**Calculated Poisson's ratio and lattice parameter b of crystals of space group P1 that contain sulfur**

Below are the Poisson's ratio and lattice parameter b of 14 crystals of space group P1 that contain sulfur. The values are results of PET-OMat-S calculations carried out with UPET.

| crystal | Poisson's ratio | b (Å) |
|---|---|---|
| Li6Sb2SeS5 | 0.149 | 7.1808 |
| Al2Ga2Se3S3 | 0.202 | 6.7228 |
| Fe4Sb3AsS4 | 0.252 | 5.9753 |
| Li4SiGeS6 | 0.285 | 6.6016 |
| Li2AlInSeS3 | 0.287 | 5.7694 |
| ZnAg2HgAs2S6 | 0.289 | 6.6128 |
| Ba4Sn3PbS8 | 0.294 | 6.3518 |
| Zn4Hg5Te6S3 | 0.320 | 7.6236 |
| Zn2CdHgS4 | 0.322 | 8.0609 |
| Mg3Zn2Cd5Se4S6 | 0.333 | 7.1621 |
| AlGaIn2SeS5 | 0.346 | 6.4484 |
| Ag4SiGeS6 | 0.359 | 6.7568 |
| AlGaIn2Se4S2 | 0.365 | 6.6439 |
| In4TeSeS4 | 0.379 | 6.9238 |

Of all crystals in the table, In4TeSeS4 has the highest Poisson's ratio, at 0.379. Li6Sb2SeS5 has the lowest, at 0.149. The values show no clear connection between Poisson's ratio and lattice parameter b. Averaged over the 3 crystals that contain lithium, the Poisson's ratio is 0.240, compared with 0.315 for the remaining crystals. Calculations of this kind do not show whether all of these crystals can be made. Some of them exist only on paper.